### Band gap, density and formation energy of crystals of space group Cmcm

For 10 crystals of space group Cmcm we calculated the band gap, density and formation energy with optB88-vdW, using SIESTA 5.4.2. The results are collected in the table below.

```
crystal  band gap (eV)  density (g/cm³)  formation energy (eV/atom)
MgZnHF3          5.224             3.73                     -2.5504
MgGeO3           2.129             5.01                     -2.2146
Na2AuSb          0.476             5.87                     -0.4760
InSb             0.000             6.47                     -0.0186
CaBi2            0.000             8.01                     -0.6158
MgHgHF3          3.118             5.98                     -2.2517
MgCdHF3          4.346             4.27                     -2.4476
SrZnSO           2.248             4.64                     -2.1035
Na2AuAs          0.518             5.79                     -0.5306
BaZnSO           2.301             5.22                     -2.1292
```

The band gap broadly decreases as the density increases across the table. MgHgHF3 and MgGeO3 depart from this pattern: with 5.98 g/cm³ against 5.01 g/cm³, MgHgHF3 has the higher density, yet its band gap of 3.118 eV is larger than the 2.129 eV found for MgGeO3. Separating the table into the 3 crystals that contain zinc and the others gives mean densities of 4.53 g/cm³ and 5.91 g/cm³ respectively.